## Table: effective hole mass, formation energy and effective electron mass of crystals of 5 elements

Calculations with r2SCAN in the unnamed code gave the effective hole mass, formation energy and effective electron mass listed here. The table holds 12 crystals of 5 elements. Unlike the other columns, the mean atomic mass is not computed. The formula gives it.

```
crystal         structure  hole mass (mₑ)  formation energy (eV/atom)  mean atomic mass (u)  electron mass (mₑ)
ZrHfSiGeO8            I-4           1.522                      -3.087                    42                2.35
BaSr4Ta2Nb2O15       P3m1           1.480                      -3.269                    53                0.84
Cu2AgC3S3N3            Cm           0.753                       0.134                    34                0.62
CuAg2Se3C3N3           Cm           0.596                       0.278                    50                0.47
ZrSiGeSnO8           Imm2           1.588                      -2.429                    37                0.34
HfSiGeSnO8           Imm2           1.557                      -2.455                    44                0.33
Y4Cu4Se3SO4          I4mm           0.716                      -2.210                    59                0.30
YSc8AlGa2N12         C2/m           0.356                      -1.703                    33                0.28
Zn2AlAgS2O2          Fmm2           0.691                      -1.320                    45                0.24
AlGa4Sb3AsP            Cm           0.127                      -0.316                    78                0.19
AlGa2In3As3P3        P31c           0.185                      -0.403                    69                0.10
ZnCuAgSiTe4           I-4           0.180                      -0.210                    97                0.08
```

Crystals with a larger effective hole mass mostly have a lower formation energy. The tendency does not hold for Cu2AgC3S3N3 and YSc8AlGa2N12. The effective hole mass is 0.753 mₑ for Cu2AgC3S3N3 and 0.356 mₑ for YSc8AlGa2N12. The formation energy is 0.134 eV/atom for Cu2AgC3S3N3 and -1.703 eV/atom for YSc8AlGa2N12, so higher for Cu2AgC3S3N3. Group the crystals. 6 of them contain oxygen, with a mean formation energy of -2.462 eV/atom. The others give a mean of -0.370 eV/atom.